Computed volume per atom and elastic constant C44 in crystals that contain aluminium

Using UPET with PET-MAD-S 1.6, I calculated the volume per atom and elastic constant C44 of 14 crystals that contain aluminium, as listed below.

```
crystal      structure  volume per atom (Å³)  C44 (GPa)
YAl2N3           P-3m1                 10.32     137.93
Sc2AlN3         P4/mmm                 10.40     196.64
Al3CuRu2        P4/mmm                 13.15     114.50
Al2RhRu        Heusler                 13.27     117.42
TiAl6W          P4/mmm                 15.11     100.89
Al5Pd           I4/mcm                 16.66      44.23
Al3B2AsP4          R3m                 17.39      57.90
Al3S4            Fd-3m                 18.20      45.60
Al2Ga2B3As7      I-4m2                 18.66      76.18
Al2SbP          P4/mmm                 20.04      33.45
Al3As2P          I-4m2                 22.10      55.10
Al5GaAs6          P31m                 22.93      31.96
SrAl2GaSi        P-3m1                 23.25      17.86
ScAlAs2          P-4m2                 25.65       6.37
```

ScAlAs2 had the largest volume per atom in the table (25.65 Å³), and YAl2N3 had the smallest volume per atom (10.32 Å³). There was a general tendency for a larger volume per atom to go with a lower elastic constant C44. Al2Ga2B3As7 and Al5Pd did not fit this. The volume per atom of Al2Ga2B3As7 was larger (18.66 Å³ against 16.66 Å³), but its elastic constant C44 was higher, 76.18 GPa against 44.23 GPa. Calculations of this kind did not show whether all of these crystals can be made, and some of them exist only on paper.